Table of band gap and surface energy for films that contain tellurium

This section collects band gap and surface energy for 9 films that contain tellurium. All values are my own PBEsol results from GPAW.

```
crystal	crystal structure	film	band gap (eV)	surface energy (J/m²)
MgTe(10-10)	P6_3mc	3.9 Å	2.8	0.31
Zn2TeSe(11-20)	P3m1	4.1 Å	2.7	0.26
GaAgTeSe(010)	Cc	4.3 Å	2.0	0.28
Zn5Te4Se(100)	Imm2	6.4 Å	1.5	0.37
CdSnPbTe3(11-20)	P3m1	4.4 Å	0.8	0.20
CeTe(001)	rock salt	6.2 Å	0.0	0.51
MnNiTe2(11-20)	R-3m	7.6 Å	0.0	0.68
TaTe2(010)	C2/m	5.4 Å	0.0	0.67
Ta2GeTe(010)	Imm2	3.6 Å	0.0	1.73
```

At the top end of surface energy is Ta2GeTe(010) with 1.73 J/m². At the bottom end is CdSnPbTe3(11-20) with 0.20 J/m². I see a general tendency for the surface energy to decrease as the band gap increases. MgTe(10-10) goes against this. Its band gap is larger than that of CdSnPbTe3(11-20) (2.8 eV against 0.8 eV), yet its surface energy is higher (0.31 J/m² against 0.20 J/m²).